We calculated the product of resistivity and mean free path and basal-plane thermal expansion coefficient at 300 K of 7 crystals of two elements using PBEsol as implemented in VASP. The table below collects the values.

| crystal | resistivity × mean free path (×10⁻¹⁶ Ω m²) | basal-plane thermal expansion coefficient at 300 K (×10⁻⁶/K) |
|---|---|---|
| VB2 (P6/mmm) | 7.1 | 3 |
| AlNi (R-3m) | 9.1 | 15 |
| CoTe (NiAs type) | 9.9 | 15 |
| AlAg (NiAs type) | 9.9 | 20 |
| LaHg2 (P6/mmm) | 12.0 | 9 |
| TiAs (NiAs type) | 13.1 | 6 |
| V2C (CdI2 type) | 23.4 | 6 |

The product of resistivity and mean free path ranged from 7.1 ×10⁻¹⁶ Ω m² for VB2 to 23.4 ×10⁻¹⁶ Ω m² for V2C. No clear link between the basal-plane thermal expansion coefficient at 300 K and the product of resistivity and mean free path emerged from these values.